# Table of change in volume per atom and distance to the site's neighbours for oxygen-doped crystals that contain fluorine

This log entry collects the change in volume per atom and distance to the site's neighbours of 10 oxygen-doped crystals that contain fluorine, calculated at the PBE level in Quantum ESPRESSO 7.5.

```
crystal  crystal structure                                                              defect  change in volume (%)  mean distance to neighbours (Å)
Ca3PbF8               Cmmm                                           O-doped, cell of 24 atoms                  −0.7                           2.6615
NaBiF4                R-3m                                           O-doped, cell of 24 atoms                  −0.2                           2.0525
CsLaNF                 R3m                                           O-doped, cell of 28 atoms                  −0.1                           2.4576
KAuF4               I4/mcm                                           O-doped, cell of 24 atoms                   0.4                           1.8962
Cs4HI2F               Cmmm                                           O-doped, cell of 32 atoms                   0.5                           3.0339
MgHgF4                Cmmm  O-doped, −0.8% biaxial strain in the (100) plane, cell of 24 atoms                   0.6                           2.0845
CaF2              fluorite                                           O-doped, cell of 24 atoms                   0.6                           2.4037
LiHF2                 R-3m                                           O-doped, cell of 32 atoms                   0.7                           1.0405
InBF4                 Pnma                                           O-doped, cell of 24 atoms                   0.9                           1.4339
AsH4F               P6_3mc                                           O-doped, cell of 36 atoms                   1.5                           0.9845
```

Set side by side, change in volume per atom and distance to the site's neighbours mostly run against each other, a larger change in volume per atom going with a smaller distance to the site's neighbours. Compared with O-doped NaBiF4, O-doped Cs4HI2F has a larger change in volume per atom, 0.5 % against −0.2 %, and nevertheless a larger distance to the site's neighbours, 3.0339 Å against 2.0525 Å. One more exception: O-doped CaF2 has a larger change in volume per atom than O-doped KAuF4 (0.6 % against 0.4 %), and yet its distance to the site's neighbours of 2.4037 Å is larger than O-doped KAuF4's 1.8962 Å.